# Calculated band gap and formation energy of crystals that contain barium

We look at 14 crystals that contain barium. The table gives their band gap and formation energy. The values were calculated in VASP 6.6.1 with PBE.

```
crystal,structure,band gap (eV),formation energy (eV/atom)
Ba2ScAsC,P-6m2,0.000,-0.056
BaCaCd4Sb4,P2/m,0.000,-0.496
BaCuIrAs2,I-4m2,0.000,-0.498
Ba3BiAs,P6_3/mmc,0.000,-0.834
BaPt2Se3,P4_12_12,0.741,-0.892
Ba2TaAsS6,R-3,0.727,-1.149
BaSnSO2,P4mm,0.000,-1.737
BaSrCuO3,C2/m,0.000,-2.005
Ba2InReO6,Fm-3m,0.000,-2.104
BaLiPrTeO6,F-43m,0.000,-2.214
Ba3VO5,I4/mcm,0.000,-2.647
BaGaAgF6,P312,2.684,-2.690
BaHf3O6,P4/mmm,0.000,-2.704
Ba3HfNb2O9,P4/mmm,0.000,-3.021
```

Is the band gap related to the formation energy here? The table shows no clear link.